### Lattice parameter c, density and density of states near the Fermi level for a set of crystals of space group P6_3/mmc

Here we look at 7 crystals of space group P6_3/mmc. Their lattice parameter c, density and density of states near the Fermi level were calculated in the unnamed plane-wave code with HSE12s, and the table below shows the results.

```
crystal  c (Å)  density (g/cm³)  DOS within 0.2 eV of the Fermi level (states/eV per atom)
LaZnSi   8.779            5.663                                                       0.57
SrPdAs   8.956            6.288                                                       0.42
SrZnSi   8.962            4.138                                                       0.13
SrPtAs   9.060            8.393                                                       0.56
SrRhAs   9.287            6.387                                                       0.81
SrIrAs   9.358            8.492                                                       0.66
BaZnSi   9.720            4.677                                                       0.14
```

As for the density, the two ends of the range are marked by SrIrAs with 8.492 g/cm³ and by SrZnSi with 4.138 g/cm³. On the whole, the density of states near the Fermi level rises along with the density: where the density is higher, the density of states near the Fermi level is usually higher too.

Contrary to this tendency, SrPdAs has a higher density than LaZnSi (6.288 g/cm³ against 5.663 g/cm³), while its density of states near the Fermi level is lower (0.42 states/eV per atom against 0.57 states/eV per atom). If we split the table into the 3 crystals that contain zinc and the remaining ones, the mean density is 4.826 g/cm³ for the first group and 7.390 g/cm³ for the second. Although the density of SrPdAs (6.288 g/cm³) is close to that of SrRhAs (6.387 g/cm³), the density of states near the Fermi level is 0.42 states/eV per atom for SrPdAs and 0.81 states/eV per atom for SrRhAs.